Quantum ESPRESSO 7.5 calculations at the r2SCAN level supplied the band gaps of the 6 crystals of space group Amm2 collected here. The structures themselves come from an earlier relaxation with LDA. One column stands apart: the mean atomic mass follows from the composition, not from the calculations.

```
crystal      mean atomic mass (u)  band gap (eV)
BaTiO3                       46.6          2.593
Sr3ZrHfTiO9                  48.3          3.213
BaSrZr2O6                    50.3          3.951
BaCaZr2O6                    45.6          4.044
CrWB2                        64.4          0.000
TiTaSi4                      56.9          0.000
```

- Sorting the table by band gap reveals a broad trend: crystals with a larger band gap mostly have a lower mean atomic mass.
- The rule does not hold for every pair. BaSrZr2O6 has a larger band gap than BaTiO3 (3.951 eV against 2.593 eV), yet a higher mean atomic mass (50.3 u against 46.6 u).
- Averaged over the 3 crystals that contain zirconium, the band gap comes to 3.736 eV. For the others it is 0.864 eV.